## Mean nearest-neighbour distance and density of states near the Fermi level of films that contain oxygen

The table lists the mean nearest-neighbour distance and density of states near the Fermi level of 13 films that contain oxygen, calculated with PBE in the unnamed plane-wave code.

```json
[
  {"crystal": "CuO(101)", "crystal structure": "P4_2/mmc", "film": "5.1 Å", "mean nearest-neighbour distance (Å)": 1.8564, "DOS within 0.2 eV of the Fermi level (states/eV per atom)": 0.7},
  {"crystal": "RuWO4(100)", "crystal structure": "Cmmm", "film": "13.6 Å", "mean nearest-neighbour distance (Å)": 1.9222, "DOS within 0.2 eV of the Fermi level (states/eV per atom)": 0.6},
  {"crystal": "Mg3Zn4Cu2O9(010)", "crystal structure": "–", "film": "15 Å, Cu at the surface", "mean nearest-neighbour distance (Å)": 1.9501, "DOS within 0.2 eV of the Fermi level (states/eV per atom)": 0.2},
  {"crystal": "HfWO4(100)", "crystal structure": "Pmn2_1", "film": "9.1 Å", "mean nearest-neighbour distance (Å)": 1.9605, "DOS within 0.2 eV of the Fermi level (states/eV per atom)": 0.3},
  {"crystal": "HfNbO4(100)", "crystal structure": "Pmmn", "film": "3.6 Å", "mean nearest-neighbour distance (Å)": 1.9825, "DOS within 0.2 eV of the Fermi level (states/eV per atom)": 0.2},
  {"crystal": "NaFeO2(11-20)", "crystal structure": "R-3m", "film": "7.6 Å", "mean nearest-neighbour distance (Å)": 1.9939, "DOS within 0.2 eV of the Fermi level (states/eV per atom)": 0.3},
  {"crystal": "Ir2SO3(100)", "crystal structure": "–", "film": "9 Å, S at the surface", "mean nearest-neighbour distance (Å)": 2.0138, "DOS within 0.2 eV of the Fermi level (states/eV per atom)": 0.5},
  {"crystal": "Ba2YCu3O6(101)", "crystal structure": "P4/mmm", "film": "3.7 Å", "mean nearest-neighbour distance (Å)": 2.0186, "DOS within 0.2 eV of the Fermi level (states/eV per atom)": 1.0},
  {"crystal": "Ir2SeO3(100)", "crystal structure": "–", "film": "9 Å, Se at the surface", "mean nearest-neighbour distance (Å)": 2.0330, "DOS within 0.2 eV of the Fermi level (states/eV per atom)": 0.7},
  {"crystal": "RuBiO3(11-20)", "crystal structure": "R3c", "film": "8.7 Å", "mean nearest-neighbour distance (Å)": 2.0567, "DOS within 0.2 eV of the Fermi level (states/eV per atom)": 0.7},
  {"crystal": "Ti8Ni2O5(10-11)", "crystal structure": "–", "film": "11 Å, Ni at the surface", "mean nearest-neighbour distance (Å)": 2.0611, "DOS within 0.2 eV of the Fermi level (states/eV per atom)": 0.8},
  {"crystal": "Ti2O(10-10)", "crystal structure": "CdI2 type", "film": "10.3 Å", "mean nearest-neighbour distance (Å)": 2.0787, "DOS within 0.2 eV of the Fermi level (states/eV per atom)": 1.2},
  {"crystal": "Ti3S2O(10-10)", "crystal structure": "–", "film": "8 Å, O at the surface", "mean nearest-neighbour distance (Å)": 2.2970, "DOS within 0.2 eV of the Fermi level (states/eV per atom)": 1.0}
]
```

On the whole, the density of states near the Fermi level is higher where the mean nearest-neighbour distance is larger. Compare NaFeO2(11-20) with CuO(101). The mean nearest-neighbour distance of NaFeO2(11-20) is larger (1.9939 Å against 1.8564 Å), while its density of states near the Fermi level is lower (0.3 states/eV per atom against 0.7 states/eV per atom).

The 3 crystals that contain titanium have a mean density of states near the Fermi level of 1.0 states/eV per atom. For the others, the mean is 0.5 states/eV per atom. Ir2SO3(100) and Ba2YCu3O6(101) have nearly the same mean nearest-neighbour distance (2.0138 Å and 2.0186 Å), but clearly different values of density of states near the Fermi level: 0.5 states/eV per atom and 1.0 states/eV per atom.